**Table of minimum direct gaps for crystals of space group R-3m**

For 11 crystals of space group R-3m, the minimum direct gaps were calculated with G0W0@PBE using VASP 6.6.1, and the results are collected below. Crystal structures were taken from earlier PBEsol relaxations. Mean atomic masses follow directly from the formulas and are not calculation results.

```
crystal   minimum direct gap (eV)  mean atomic mass (u)
YAlN2                        3.00                    36
RbKSn2O3                     1.63                    59
LiAlO2                       9.35                    16
NaSbN2                       2.91                    43
KCoO2                        1.97                    33
NaTlO2                       1.63                    65
LiInO2                       4.06                    38
NaTaN2                       2.72                    58
LiGaO2                       6.36                    27
AgAu3O2                      1.86                   122
NaAlO2                       7.65                    20
```

Replacing one element by the next member down its group lowers the minimum direct gap each time (LiAlO2 9.35 eV, LiGaO2 6.36 eV, LiInO2 4.06 eV). In most cases, the larger the minimum direct gap, the lower the mean atomic mass.

Exceptions exist. One is NaSbN2, whose minimum direct gap of 2.91 eV is larger than the 1.97 eV of KCoO2, while its mean atomic mass of 43 u is higher than the 33 u of KCoO2. The 3 crystals that contain aluminium have a mean minimum direct gap of 6.67 eV, the others one of 2.89 eV.